For 10 crystals that contain sulfur, the band gaps were calculated with TASK using GPAW. The values are given below. All structures were relaxed with r2SCAN before these calculations were carried out. Unlike the other columns, the mean atomic mass is taken from the formula rather than from the calculations.

| crystal | mean atomic mass (u) | band gap (eV) |
|---|---|---|
| MgS (P4_2/mnm) | 28 | 6.0 |
| TiSiS4 (I4_1/amd) | 34 | 1.2 |
| ZrSO (P4/nmm) | 46 | 1.6 |
| InCu2BS4 (I-4) | 48 | 2.1 |
| GaS (I4/mcm) | 51 | 0.7 |
| HfSiS4 (I4_1/amd) | 56 | 2.6 |
| SnS2 (Fd-3m) | 61 | 2.1 |
| LiIrS2 (P-3m1) | 66 | 1.7 |
| SnS (rock salt) | 75 | 0.0 |
| In4TeS3 (P2_1) | 85 | 2.0 |

The smallest band gap is obtained for SnS (0.0 eV) and the largest band gap for MgS (6.0 eV). Within this table, band gap cannot be predicted from mean atomic mass in any evident way.